The table below lists density and mean nearest-neighbour distance for 15 crystals of space group P-4m2, all calculated with SevenNet-l3i5+D3(BJ) in SevenNet 0.13.0.

```
crystal        density (g/cm³)  mean nearest-neighbour distance (Å)
ScInN2                    5.24                                 2.11
Y2AlInN4                  5.23                                 2.12
K3NaTa2Nb2O12             5.64                                 2.14
SiGeS4                    2.94                                 2.20
SiSnS4                    3.30                                 2.29
SiPbS4                    4.41                                 2.35
LiCuBr2                   4.43                                 2.48
CdCl2                     3.57                                 2.50
ZnCdSe2                   5.45                                 2.51
Ga2SbAs                   5.46                                 2.52
HgIF                      6.79                                 2.54
Zr3HfS8                   4.78                                 2.56
CdBr2                     4.50                                 2.64
HgCdSe2                   6.70                                 2.66
MgHgI4                    5.11                                 2.79
```

Of the crystals listed, HgIF has the highest density, 6.79 g/cm³, and SiGeS4 the lowest, 2.94 g/cm³. No clear relation between density and mean nearest-neighbour distance appears in this table. Among the 3 crystals that contain silicon, the density averages 3.55 g/cm³. The remaining crystals average 5.24 g/cm³. Down one group of the periodic table, with only one element changed, the density rises at each step: SiGeS4 2.94 g/cm³, SiSnS4 3.30 g/cm³, SiPbS4 4.41 g/cm³.